The table below lists the maximum shift of a host atom, defect formation energy and outward shift of the neighbours of 8 point defects in crystals that contain sulfur, calculated with rVV10 in the unnamed plane-wave code.

```
crystal     crystal structure                                               defect  max. shift of a host atom (Å)  defect formation energy (eV)  mean outward shift of neighbours (Å)
Zr2Hf3SeS9                 Cm  Hf vacancy (next to 4 S and 2 Se), cell of 29 atoms                           0.78                         6.973                                   0.1
Zr2TiSe4S2               P3m1  Zr vacancy (next to 3 S and 3 Se), cell of 35 atoms                           1.10                         6.059                                   0.2
Mo2Te2SeS                  Cm            S vacancy (site 2 of 2), cell of 23 atoms                           0.12                         3.354                                   0.0
ReMo3TeS7                P3m1            S vacancy (site 6 of 7), cell of 35 atoms                           0.10                         3.006                                   0.0
Mo2SeS3                    Pm                         Se vacancy, cell of 35 atoms                           0.12                         2.371                                   0.0
TiNb2PtS8                P3m1     Pt-on-S antisite (site 2 of 8), cell of 36 atoms                           0.16                         2.103                                   0.1
WMo3Te4S4                P3m1           Te vacancy (site 3 of 4), cell of 35 atoms                           0.24                         1.532                                  -0.2
ZrPtTeS3                 P3m1                   S-on-Te antisite, cell of 24 atoms                           0.15                        -0.519                                  -0.1
```

There is a general tendency for the outward shift of the neighbours and the defect formation energy to rise together, though not in every case. Compare the Pt-on-S antisite in TiNb2PtS8 and the S vacancy in Mo2Te2SeS: the outward shift of the neighbours is larger for the Pt-on-S antisite in TiNb2PtS8 (0.1 Å, against 0.0 Å), but the defect formation energy is lower (2.103 eV, against 3.354 eV). If you separate the 4 crystals that contain tellurium from the others, the mean outward shift of the neighbours comes to -0.1 Å for them and 0.1 Å for the rest.

These are neutral defects, and the energies count atoms as exchanged with the pure elements.